This section reports calculated mean nearest-neighbour distance and density for 8 crystals that contain magnesium. All values come from SevenNet-0 calculations carried out in SevenNet 0.13.0.

| crystal | mean nearest-neighbour distance (Å) | density (g/cm³) |
|---|---|---|
| NaLiMgC2O6 (R3) | 1.521 | 2.481 |
| MgZn5Cd2Se8 (P3m1) | 2.519 | 4.899 |
| MgSiN2 (P3m1) | 1.799 | 2.986 |
| Mg4CdS5 (I-4m2) | 2.478 | 2.590 |
| YMgTl (P-62m) | 3.036 | 6.800 |
| MgZn2 (P6_3/mmc) | 2.736 | 5.108 |
| La2MgO4 (I4/mmm) | 2.143 | 6.275 |
| Mg6SbPN2 (P4/mmm) | 2.304 | 3.462 |

As a rule, though not without exceptions, the crystals with a larger mean nearest-neighbour distance are also those with a higher density. One departure from the trend involves MgZn5Cd2Se8 and La2MgO4. The mean nearest-neighbour distance is 2.519 Å for MgZn5Cd2Se8 and 2.143 Å for La2MgO4, whereas the density is 4.899 g/cm³ and 6.275 g/cm³ respectively, so the density of MgZn5Cd2Se8 is lower despite its larger mean nearest-neighbour distance. At 3.036 Å, the mean nearest-neighbour distance of YMgTl exceeds that of every other entry, and at 1.521 Å, the mean nearest-neighbour distance of NaLiMgC2O6 is below all the rest. Some of the crystals considered exist only on paper, and calculations of this type give no indication of whether all of them can be made.